Calculations with RPBE in GPAW gave the minimum direct gaps of 15 crystals of space group P-3m1, which are collected in the table below. These calculations were based on structures that had earlier been relaxed with PBEsol. No calculation was needed for the mean atomic mass, which was derived from the formula of each crystal.

| crystal | minimum direct gap (eV) | mean atomic mass (u) |
|---|---|---|
| CdPb2SeS2 | 0.89 | 112 |
| MgPb2SeS2 | 0.98 | 97 |
| LaGa2BiO6 | 2.78 | 58 |
| Ga2InBiO6 | 1.82 | 56 |
| LuGa2InO6 | 1.92 | 53 |
| LaAl2BiO6 | 2.66 | 50 |
| Ce2TiO6 | 1.16 | 47 |
| BaZn2F6 | 4.50 | 42 |
| AlInCu2O4 | 1.47 | 42 |
| ScGa2InO6 | 2.46 | 40 |
| BaCa2F6 | 7.05 | 37 |
| Sc2GaN3 | 2.08 | 34 |
| BaMg2F6 | 6.14 | 33 |
| MgAl2C2 | 2.97 | 20 |
| MgB2C2 | 3.04 | 14 |

- The minimum direct gap and the mean atomic mass generally moved in opposite directions: a larger minimum direct gap mostly went with a lower mean atomic mass.
- One exception was LaGa2BiO6, whose minimum direct gap of 2.78 eV was larger than the 1.47 eV of AlInCu2O4, while its mean atomic mass, 58 u, was higher than that of AlInCu2O4, 42 u.
- Splitting the table gave a mean minimum direct gap of 5.90 eV for the 3 crystals that contain barium and of 2.02 eV for the others.
- No crystal in the table exceeded BaCa2F6 in minimum direct gap (7.05 eV), and none fell below CdPb2SeS2 (0.89 eV).